Mean nearest-neighbour distance, density and formation energy in a set of crystals that contain bismuth

For 14 crystals that contain bismuth, I calculated mean nearest-neighbour distance, density and formation energy with PBE+D3(BJ) in GPAW 26.7.0, and the table collects them.

| crystal | mean nearest-neighbour distance (Å) | density (g/cm³) | formation energy (eV/atom) |
|---|---|---|---|
| BiAsTe (P3m1) | 2.8989 | 7.92 | -0.04 |
| Bi7AsTe4 (P3m1) | 3.0669 | 8.85 | -0.07 |
| BiSb3Te6 (Pm) | 3.0234 | 6.99 | -0.14 |
| Bi3SbTe5Se (Cm) | 2.9997 | 7.59 | -0.22 |
| Bi3Te2Se (P3m1) | 3.0330 | 8.34 | -0.23 |
| Bi3SbTe4Se2 (Cm) | 2.9905 | 7.58 | -0.24 |
| Bi2Te2Se (P2/m) | 2.9840 | 7.87 | -0.26 |
| BiSb6AsSe12 (Pm) | 2.7869 | 6.28 | -0.26 |
| GaInBiCl (P6_3mc) | 2.7346 | 5.63 | -0.31 |
| Nb2Bi2TeSe7 (Pm) | 2.6338 | 6.79 | -0.44 |
| ScCuBi2Se5 (P3m1) | 2.6886 | 6.85 | -0.64 |
| CuBiSCl2 (Cmcm) | 2.5537 | 5.85 | -0.70 |
| BiSb3I12 (R3) | 3.0298 | 5.33 | -0.71 |
| BiSbI6 (R-3) | 3.0420 | 5.49 | -0.74 |

There is a tendency for formation energy and density to rise together: where the formation energy is higher, the density is usually higher too. BiSb3Te6 goes against this: its formation energy is higher than that of Bi2Te2Se (-0.14 eV/atom against -0.26 eV/atom), yet its density is lower, 6.99 g/cm³ against 7.87 g/cm³. For the 8 entries that contain tellurium, the mean formation energy comes to -0.21 eV/atom. The remaining crystals average -0.56 eV/atom. For BiSbI6 the formation energy is -0.74 eV/atom, the lowest in the set, whereas BiAsTe reaches -0.04 eV/atom, the highest.